## Minimum direct gaps of crystals of two elements

Listed here are 16 crystals of two elements with their minimum direct gaps, as calculated with PBEsol in ABINIT. The column of mean atomic mass needs no calculation, since the formula fixes it.

| crystal | structure | minimum direct gap (eV) | mean atomic mass (u) |
|---|---|---|---|
| BeO | rock salt | 8.71 | 13 |
| Li2O | antifluorite | 5.29 | 10 |
| BeS | wurtzite | 5.02 | 21 |
| La2O3 | P-3m1 | 3.87 | 65 |
| RbI | CsCl type | 3.64 | 106 |
| BaO | NiAs type | 2.38 | 77 |
| MgTe | zinc blende | 2.34 | 76 |
| Na2O | antifluorite | 1.98 | 21 |
| TlCl | CsCl type | 1.80 | 120 |
| CeO2 | I4_1/amd | 1.71 | 57 |
| WO3 | P2_1/c | 1.38 | 58 |
| Si11Ge | P3m1 | 1.32 | 32 |
| NaSi | C2/c | 1.22 | 26 |
| NaS | P6_3/mmc | 1.17 | 28 |
| ZrS2 | P2_1/c | 0.85 | 52 |
| CdS | NiAs type | 0.63 | 72 |

In this table the minimum direct gap and the mean atomic mass show no clear relation. The largest minimum direct gap in the table belongs to BeO (8.71 eV), the smallest to CdS (0.63 eV).